## Crystals of space group Cm that contain selenium: formation energy and bulk modulus

The table below lists the formation energy and bulk modulus of 10 crystals of space group Cm that contain selenium, all calculated with PBEsol in the unnamed code.

| crystal | formation energy (eV/atom) | bulk modulus (GPa) |
|---|---|---|
| Cd3Hg3Te3SeS2 | −0.28 | 46.9 |
| Sc2Ge2Te4Se | −0.74 | 44.0 |
| Zn3HgSe4 | −0.53 | 60.2 |
| MgCu2SiSe3S | −0.57 | 71.6 |
| ZnBe2CdTe2Se2 | −0.48 | 58.3 |
| Hg4SeS3 | −0.19 | 56.9 |
| CdCu2SiSeS3 | −0.50 | 81.3 |
| Cd3HgTe2SeS | −0.39 | 47.0 |
| GeSn2Te3Se | −0.19 | 35.2 |
| Ca5MgSe6 | −1.63 | 36.3 |

Between the bulk modulus and the formation energy no clear relation can be seen in this table.